Values of mean nearest-neighbour distance, lattice parameter b and lattice parameter c across crystals of space group Ama2 that contain tungsten

For this entry we calculated the mean nearest-neighbour distance, lattice parameter b and lattice parameter c of 7 crystals of space group Ama2 that contain tungsten, using PBEsol as implemented in VASP.

```
crystal  mean nearest-neighbour distance (Å)   b (Å)   c (Å)
NbW3                                   2.600  7.1616  7.1684
Ta2PtW                                 2.605  7.2106  7.1681
WMo                                    2.581  7.1071  7.1092
W3Mo                                   2.578  7.0803  7.0820
TiW3                                   2.572  7.0685  7.0598
ReW2Mo                                 2.564  7.0398  7.0409
Fe3RuW2                                2.449  8.1543  4.7574
```

On the whole, the mean nearest-neighbour distance goes up as the lattice parameter c goes up. Expect some exceptions. For NbW3 and Ta2PtW the rule breaks down. The lattice parameter c is 7.1684 Å for NbW3 and 7.1681 Å for Ta2PtW, while the mean nearest-neighbour distance is 2.600 Å for NbW3 and 2.605 Å for Ta2PtW, so the mean nearest-neighbour distance of NbW3 is smaller. The lattice parameter c ranges from 4.7574 Å for Fe3RuW2 up to 7.1684 Å for NbW3.